Results for crystals of two elements: band gaps

The table lists band gaps for 16 crystals of two elements, calculated with HSE06+D3(BJ) in VASP. All structures were first relaxed with rev-vdW-DF2 and then used as input. Mean atomic masses are derived from the formulas, not from the calculations.

| crystal | band gap (eV) | mean atomic mass (u) |
|---|---|---|
| PF3 (P6_3) | 7.3 | 22.0 |
| AuCl3 (P2_1/c) | 2.3 | 75.8 |
| WS2 (R3m) | 1.6 | 82.7 |
| InS (P6_3/mmc) | 1.5 | 73.4 |
| AuBr3 (P2_1/c) | 1.4 | 109.2 |
| MoSe2 (P6_3/mmc) | 1.4 | 84.6 |
| HfSe2 (CdI2 type) | 1.1 | 112.1 |
| GaTe (P-6m2) | 0.9 | 98.7 |
| GaTe (P6_3/mmc) | 0.7 | 98.7 |
| AuI3 (P2_1/c) | 0.5 | 144.4 |
| VSe2 (R3m) | 0.0 | 69.6 |
| TaS2 (R3m) | 0.0 | 81.7 |
| AsS (rock salt) | 0.0 | 53.5 |
| AsS (wurtzite) | 0.0 | 53.5 |
| TaSe2 (R3m) | 0.0 | 113.0 |
| NbSe2 (R3m) | 0.0 | 83.6 |

Replacing one element by the next member of its group lowers the band gap at each step: AuCl3 2.3 eV, AuBr3 1.4 eV, AuI3 0.5 eV. No clear relation between mean atomic mass and band gap is seen in this table.